### Electron affinity, band gap and ionisation energy for a set of films that contain aluminium

For 8 films that contain aluminium, electron affinity, band gap and ionisation energy were computed at the PBE level using SIESTA and are summarized in the table. All structures had been relaxed with PBEsol prior to these calculations.

```
crystal          crystal structure                    film  electron affinity (eV)  band gap (eV)  ionisation energy (eV)
AlInCdO4(11-20)                R3m                   5.0 Å                     4.5            1.0                     5.5
AlBP2(010)                      Cm                   6.6 Å                     4.2            0.9                     5.1
AlSb(110)              zinc blende                  10.9 Å                     4.2            0.5                     4.7
Al3SbAs2(11-20)               P3m1                   8.3 Å                     4.1            0.9                     5.0
InAlN2(11-20)                 P3m1                   8.3 Å                     4.1            1.1                     5.2
ScAlInN3(11-20)               P3m1                   6.2 Å                     3.9            0.4                     4.2
AlGaSbAs(11-20)                  –  8 Å, Sb at the surface                     3.9            0.5                     4.4
Al2O3(0001)                   R-3c                   8.7 Å                     1.6            5.0                     6.6
```

- The ionisation energy ranges from 4.2 eV for ScAlInN3(11-20) to 6.6 eV for Al2O3(0001).
- Crystals with a larger band gap tend to have a higher ionisation energy.
- For InAlN2(11-20) and AlInCdO4(11-20) the trend does not hold: InAlN2(11-20) has the larger band gap (1.1 eV, 1.0 eV for AlInCdO4(11-20)), and its ionisation energy of 5.2 eV is lower than the 5.5 eV of AlInCdO4(11-20).